Summary of density and volume per atom for crystals of space group I4/mmm that contain boron

For 8 crystals of space group I4/mmm that contain boron, the density and volume per atom were calculated with PBE, using VASP, and are summarised in the table. Mean atomic masses were determined from the formulae and are not outputs of the calculations.

```json
[
  {"crystal": "B3C", "density (g/cm³)": 2.5, "volume per atom (Å³)": 7.5, "mean atomic mass (u)": 11},
  {"crystal": "B3C2", "density (g/cm³)": 2.1, "volume per atom (Å³)": 8.8, "mean atomic mass (u)": 11},
  {"crystal": "SiB5", "density (g/cm³)": 2.6, "volume per atom (Å³)": 8.9, "mean atomic mass (u)": 14},
  {"crystal": "Si3B", "density (g/cm³)": 3.2, "volume per atom (Å³)": 12.4, "mean atomic mass (u)": 24},
  {"crystal": "AlB2As3", "density (g/cm³)": 5.0, "volume per atom (Å³)": 15.2, "mean atomic mass (u)": 46},
  {"crystal": "SrAg2B2", "density (g/cm³)": 6.8, "volume per atom (Å³)": 16.0, "mean atomic mass (u)": 65},
  {"crystal": "In2B", "density (g/cm³)": 6.7, "volume per atom (Å³)": 19.7, "mean atomic mass (u)": 80},
  {"crystal": "Ca3B", "density (g/cm³)": 2.1, "volume per atom (Å³)": 25.5, "mean atomic mass (u)": 33}
]
```

A higher density mostly goes with a higher mean atomic mass. An exception is seen for SiB5 and Ca3B: SiB5 has the higher density of the two (2.6 g/cm³ against 2.1 g/cm³), yet its mean atomic mass is lower (14 u against 33 u). The volume per atom is 25.5 Å³ for Ca3B and 8.9 Å³ for SiB5. This difference is why Ca3B is less dense although its atoms are heavier: density is mean atomic mass divided by volume per atom.